For 8 crystals of space group P3m1, the mean nearest-neighbour distances were calculated with rev-vdW-DF2 using VASP and are given below. No calculation is involved in the mean atomic mass, which is given by the formula of each crystal.

```
crystal     mean atomic mass (u)  mean nearest-neighbour distance (Å)
Si3GeSnC3                  38.95                               2.0101
Ga8P3N5                    45.05                               2.0703
TiSnSeS3                   56.95                               2.5283
Zr2MoSnS8                  54.47                               2.5358
Zr4Se5S3                   71.33                               2.6301
SiSbCl                     61.77                               2.7164
Hf3WTe6Se2                136.90                               2.8057
CuGeSb2Te5                113.08                               2.9298
```

The largest mean nearest-neighbour distance in the table is found for CuGeSb2Te5 (2.9298 Å), the smallest for Si3GeSnC3 (2.0101 Å). A general tendency is observed for the mean nearest-neighbour distance and the mean atomic mass to rise together. One departure is seen for Zr2MoSnS8, whose mean nearest-neighbour distance of 2.5358 Å is larger than the 2.5283 Å of TiSnSeS3, while its mean atomic mass of 54.47 u is lower than the 56.95 u of TiSnSeS3.